**Change in volume per atom, density of states near the Fermi level and distance to the site's neighbours of point defects in crystals that contain antimony**

This table covers 8 point defects in crystals that contain antimony. The columns give change in volume per atom, density of states near the Fermi level and distance to the site's neighbours, calculated with PBE in VASP.

```
crystal     crystal structure                                            defect  change in volume (%)  DOS within 0.4 eV of the Fermi level (states/eV per atom)  mean distance to neighbours (Å)
In2SbP                    R3m                                           14.3% C                 -3.56                                                      0.140                            2.269
Cu2Sb                  P4/nmm                         P-doped, cell of 24 atoms                 -2.24                                                      0.302                            2.614
Ga3SbS4                I4/mmm                        As-doped, cell of 32 atoms                 -1.00                                                      0.381                            2.678
Ga2InSb2As               P3m1                        Se-doped, cell of 24 atoms                 -0.63                                                      0.121                            2.743
Ta3Sb                   Pm-3n                        Sn-doped, cell of 32 atoms                  0.14                                                      0.513                            2.969
PtSb2                    Pa-3                                          6.25% Bi                  0.86                                                      0.214                            2.814
GaInSbAs                 P3m1  25% Sn, +0.5% biaxial strain in the (0001) plane                  0.99                                                      0.191                            2.765
SrCu2Sb2               P4/nmm                                            25% Au                  4.03                                                      0.285                            2.870
```

Where the change in volume per atom is larger, the distance to the site's neighbours is mostly larger too. GaInSbAs with 25% Sn does not follow this. Its change in volume per atom is larger than that of Sn-doped Ta3Sb, 0.99 % against 0.14 %. Yet its distance to the site's neighbours is smaller: 2.765 Å against 2.969 Å.